**Calculated formation energy and minimum direct gap: crystals that contain bismuth**

Calculated formation energy and minimum direct gap of 16 crystals that contain bismuth are given below. Method: PBEsol. Program: VASP 6.6.1. Unlike the other values, the mean atomic mass is not computed. It is derived from the formula. Whether each crystal can be synthesized is not established by these calculations, and some are known only on paper.

```json
[
  {"crystal": "HfRhBi", "structure": "half-Heusler", "mean atomic mass (u)": 163.5, "formation energy (eV/atom)": -0.66, "minimum direct gap (eV)": 0.30},
  {"crystal": "Na3CaBiSe4", "structure": "P-43m", "mean atomic mass (u)": 70.4, "formation energy (eV/atom)": -0.81, "minimum direct gap (eV)": 1.95},
  {"crystal": "Y2Ni2BiSb", "structure": "R3m", "mean atomic mass (u)": 104.3, "formation energy (eV/atom)": -0.84, "minimum direct gap (eV)": 0.98},
  {"crystal": "NaBiO3", "structure": "R-3", "mean atomic mass (u)": 56.0, "formation energy (eV/atom)": -1.24, "minimum direct gap (eV)": 1.36},
  {"crystal": "InBiO3", "structure": "Cm", "mean atomic mass (u)": 74.4, "formation energy (eV/atom)": -1.41, "minimum direct gap (eV)": 2.83},
  {"crystal": "SnPbBi2O6", "structure": "R32", "mean atomic mass (u)": 84.0, "formation energy (eV/atom)": -1.14, "minimum direct gap (eV)": 0.78},
  {"crystal": "VBi2SbO8", "structure": "I-4", "mean atomic mass (u)": 59.9, "formation energy (eV/atom)": -1.70, "minimum direct gap (eV)": 2.22},
  {"crystal": "Ca2NbBiO6", "structure": "Pmm2", "mean atomic mass (u)": 47.8, "formation energy (eV/atom)": -2.42, "minimum direct gap (eV)": 1.95},
  {"crystal": "V2GaBiO8", "structure": "P-1", "mean atomic mass (u)": 42.4, "formation energy (eV/atom)": -2.07, "minimum direct gap (eV)": 1.72},
  {"crystal": "NaLiBi2O6", "structure": "R32", "mean atomic mass (u)": 54.4, "formation energy (eV/atom)": -1.21, "minimum direct gap (eV)": 0.60},
  {"crystal": "ScBiO3", "structure": "P3m1", "mean atomic mass (u)": 60.4, "formation energy (eV/atom)": -2.29, "minimum direct gap (eV)": 1.34},
  {"crystal": "BaNaCeBiO6", "structure": "F-43m", "mean atomic mass (u)": 60.5, "formation energy (eV/atom)": -2.24, "minimum direct gap (eV)": 2.11},
  {"crystal": "Li3BiTe3", "structure": "R3c", "mean atomic mass (u)": 87.5, "formation energy (eV/atom)": -0.65, "minimum direct gap (eV)": 1.76},
  {"crystal": "ScBiO3", "structure": "R-3c", "mean atomic mass (u)": 60.4, "formation energy (eV/atom)": -2.39, "minimum direct gap (eV)": 2.05},
  {"crystal": "ScBiN2", "structure": "C2/m", "mean atomic mass (u)": 70.5, "formation energy (eV/atom)": -0.60, "minimum direct gap (eV)": 0.81},
  {"crystal": "Ag2BiS3", "structure": "P2_1/c", "mean atomic mass (u)": 86.8, "formation energy (eV/atom)": -0.15, "minimum direct gap (eV)": 0.41}
]
```

Formation energy and mean atomic mass tend to rise together: where formation energy is higher, mean atomic mass is mostly higher. NaLiBi2O6 and BaNaCeBiO6 depart from this. The formation energy of NaLiBi2O6 is higher (-1.21 eV/atom against -2.24 eV/atom), but its mean atomic mass is lower (54.4 u against 60.5 u). The same departure occurs for ScBiN2 relative to Y2Ni2BiSb: with formation energy at -0.60 eV/atom against -0.84 eV/atom, the mean atomic mass of ScBiN2 is lower, at 70.5 u against 104.3 u. Crystals that contain oxygen (10 of them) average -1.81 eV/atom in formation energy. The remaining crystals average -0.62 eV/atom. Ag2BiS3 has the highest formation energy in the table (-0.15 eV/atom), Ca2NbBiO6 the lowest (-2.42 eV/atom).